Table of lattice parameter a and density of states near the Fermi level for crystals of space group P6_3/mmc that contain carbon

Below are 15 crystals of space group P6_3/mmc that contain carbon. For each one, VASP calculations at the r2SCAN level give the lattice parameter a and density of states near the Fermi level shown.

```
crystal  a (Å)  DOS within 0.2 eV of the Fermi level (states/eV per atom)
Zr2CS     3.43                                                      0.198
V2InC     3.01                                                      0.630
Hf2InC    3.31                                                      0.228
Zr2AlC    3.32                                                      0.296
TiC       3.61                                                      0.107
Nb2AlC    3.10                                                      0.375
Nb2GaC    3.14                                                      0.417
Nb2InC    3.18                                                      0.428
V2GeC     3.00                                                      0.599
ReC2      3.17                                                      0.373
Ta2AlC    3.08                                                      0.314
ZrC       3.89                                                      0.081
V2AsC     3.11                                                      0.553
Nb2AsC    3.34                                                      0.331
MoC       2.92                                                      0.332
```

You can see a tendency for the density of states near the Fermi level to be lower where the lattice parameter a is larger. Compare Nb2InC and Ta2AlC: the lattice parameter a is 3.18 Å for Nb2InC and 3.08 Å for Ta2AlC, while the density of states near the Fermi level is 0.428 states/eV per atom and 0.314 states/eV per atom. So Nb2InC has the larger lattice parameter a but a higher density of states near the Fermi level. You find a further exception in V2AsC and MoC. Although V2AsC has the larger lattice parameter a, 3.11 Å compared with 2.92 Å for MoC, its density of states near the Fermi level of 0.553 states/eV per atom is higher than the 0.332 states/eV per atom of MoC. The density of states near the Fermi level ranges from 0.081 states/eV per atom for ZrC up to 0.630 states/eV per atom for V2InC. Go down the group in Nb2AlC 0.375 states/eV per atom, Nb2GaC 0.417 states/eV per atom, Nb2InC 0.428 states/eV per atom, and the density of states near the Fermi level increases each time.